**Table of Poisson's ratio, elastic constant C44 and maximum zone-centre phonon frequency without LO shift for crystals of space group P3m1**

Each row is one of 8 crystals of space group P3m1. The columns hold Poisson's ratio, elastic constant C44 and maximum zone-centre phonon frequency without LO shift. The values come from LDA calculations run in Quantum ESPRESSO. Whether all of these crystals can be made is not shown by these calculations. Some have never been made.

```
crystal     Poisson's ratio  C44 (GPa)  max. phonon at Γ, no LO shift (cm⁻¹)
Al4Sb3As              0.278       24.9                                 357.7
AlGa2SbP2             0.267       36.9                                 426.1
Al4AsP3               0.281       35.6                                 457.1
BeCd2Te2Se            0.374       15.6                                 482.8
Y2Al3GaN6             0.280      108.3                                 721.4
GaB2P3                0.224       79.9                                 761.2
Sc2Al3GaN6            0.225      144.0                                 777.5
InB2N3                0.286      105.5                                1231.3
```

The maximum zone-centre phonon frequency without LO shift ranges from 357.7 cm⁻¹ for Al4Sb3As to 1231.3 cm⁻¹ for InB2N3. Crystals with a higher elastic constant C44 mostly have a higher maximum zone-centre phonon frequency without LO shift as well. AlGa2SbP2 and BeCd2Te2Se are one exception to this. The elastic constant C44 of AlGa2SbP2 is higher (36.9 GPa against 15.6 GPa). Its maximum zone-centre phonon frequency without LO shift is lower (426.1 cm⁻¹ against 482.8 cm⁻¹).